Crystals that contain scandium: refractive index at 193 nm, Young's modulus and elastic constant C11

This table holds calculated refractive index at 193 nm, Young's modulus and elastic constant C11 for 6 crystals that contain scandium. The method is PBEsol, the program VASP 6.6.1.

```
crystal,structure,refractive index at 193 nm,Young's modulus (GPa),C11 (GPa)
ScAgO2,R-3m,1.71,108,210
ScN,zinc blende,1.81,120,178
ScCuS2,I-42d,1.83,33,88
Sc3GaN4,P-43m,2.06,124,186
LaScAl2O6,P-3m1,2.52,185,229
ScB3N4,P-43m,2.56,195,400
```

- The highest refractive index at 193 nm in the table belongs to ScB3N4, 2.56, the lowest to ScAgO2, 1.71.
- As a rule, where the refractive index at 193 nm is higher, the Young's modulus is higher too.
- One exception is ScCuS2. Its refractive index at 193 nm is higher than that of ScAgO2, 1.83 against 1.71, but its Young's modulus is lower, 33 GPa against 108 GPa.
- The refractive index at 193 nm hardly differs between ScN (1.81) and ScCuS2 (1.83), while the Young's modulus does (120 GPa against 33 GPa).